### Computed maximum zone-centre phonon frequency without LO shift and mean nearest-neighbour distance of crystals that contain arsenic

Calculations with r2SCAN+rVV10 in the unnamed code supply the maximum zone-centre phonon frequency without LO shift and mean nearest-neighbour distance of 9 crystals that contain arsenic, and the table collects the results.

\begin{tabular}{lrr}
\hline
crystal & max. phonon at Γ, no LO shift (cm⁻¹) & mean nearest-neighbour distance (Å) \\
\hline
BAs (Fmm2) & 839.0 & 1.9405 \\
As2S3 (C2/m) & 354.6 & 2.3178 \\
GaAsP2Se6 (R3) & 471.4 & 2.3374 \\
Al3As2P (P3m1) & 436.8 & 2.4085 \\
TiAsCl (P3m1) & 328.1 & 2.5043 \\
As2Te3 (C2/m) & 202.7 & 2.7058 \\
SnAsBr (P3m1) & 216.3 & 2.7599 \\
Bi5AsTe3Se3 (P3m1) & 186.3 & 2.9786 \\
RbPb2AsBr2 (P-6m2) & 150.0 & 3.1750 \\
\hline
\end{tabular}

A general trend links the two properties, in that a higher maximum zone-centre phonon frequency without LO shift usually comes with a smaller mean nearest-neighbour distance. GaAsP2Se6 and As2S3 run against this tendency. GaAsP2Se6 has the higher maximum zone-centre phonon frequency without LO shift (471.4 cm⁻¹ against 354.6 cm⁻¹), while its mean nearest-neighbour distance of 2.3374 Å is larger than the 2.3178 Å of As2S3.